Exercise: comparing effective electron mass, band gap and formation energy across crystals that contain selenium

Here we look at 13 crystals that contain selenium. Their effective electron mass, band gap and formation energy were calculated with PBEsol, using VASP, and are collected in the table.

```
crystal        structure  electron mass (mₑ)  band gap (eV)  formation energy (eV/atom)
Li2HgSiSe4          Ama2                0.13          1.127                       -0.71
MgAl2Se4           I-42m                0.18          2.010                       -0.93
Na4SeS            P4/mmm                0.25          2.164                       -1.05
TiSnSe4O12           P-1                2.27          2.648                       -1.37
Si3SnSe4S4            P1                0.39          1.678                       -0.47
Sr4Cu4Se2SOF4       I4mm                0.30          0.761                       -2.06
Zn4Be2Se3S3           Cm                0.18          2.141                       -0.78
Ge2SeS3               C2                0.68          1.970                       -0.31
CrSeO4              C2/c                0.73          0.519                       -0.91
Cd5PbTeSe2S3          Cm                0.28          0.658                       -0.47
CaY2Se4             P2/m                0.39          0.986                       -1.93
Zn8SeS6O           F-43m                0.15          0.566                       -0.82
Mg2Cd2Te2SeS        Pmm2                0.14          1.111                       -0.75
```

Of the crystals in the table, TiSnSe4O12 has the largest effective electron mass, 2.27 mₑ, and Li2HgSiSe4 the smallest, 0.13 mₑ. If we sort the crystals by formation energy, the effective electron mass goes up and down without a clear pattern.

With PBEsol, calculated band gaps usually fall below the measured values.